The volume per atom and density of 10 crystals of space group P-31m were calculated with SevenNet-l3i5, using SevenNet, and are given in the table. Mean atomic mass is not a calculated result. It follows from the formula.

| crystal | volume per atom (Å³) | mean atomic mass (u) | density (g/cm³) |
|---|---|---|---|
| HfW5N6 | 10.466 | 98.5 | 15.6 |
| Li2HfF6 | 11.390 | 34.0 | 5.0 |
| MgZnTe2 | 25.570 | 86.2 | 5.6 |
| Zr10AlSi6Sn | 18.940 | 68.1 | 6.0 |
| Ta5CrN6 | 10.660 | 86.7 | 13.5 |
| Ti6O | 15.356 | 43.3 | 4.7 |
| AlGaCu2O4 | 10.757 | 36.0 | 5.6 |
| CdPbSb4O12 | 14.371 | 55.5 | 6.4 |
| CoAs2O6 | 10.330 | 33.9 | 5.4 |
| AlInCu2O4 | 12.083 | 41.6 | 5.7 |

MgZnTe2 has the largest volume per atom at 25.570 Å³. CoAs2O6 has the smallest volume per atom at 10.330 Å³. In this set, volume per atom does not follow density in any clear way. The mean atomic mass divided by the volume per atom gives the density. In u and Å³, the factor 1.6605 converts it to g/cm³. With density at 5.6 g/cm³ for MgZnTe2 and 5.7 g/cm³ for AlInCu2O4, volume per atom still separates them: 25.570 Å³ and 12.083 Å³.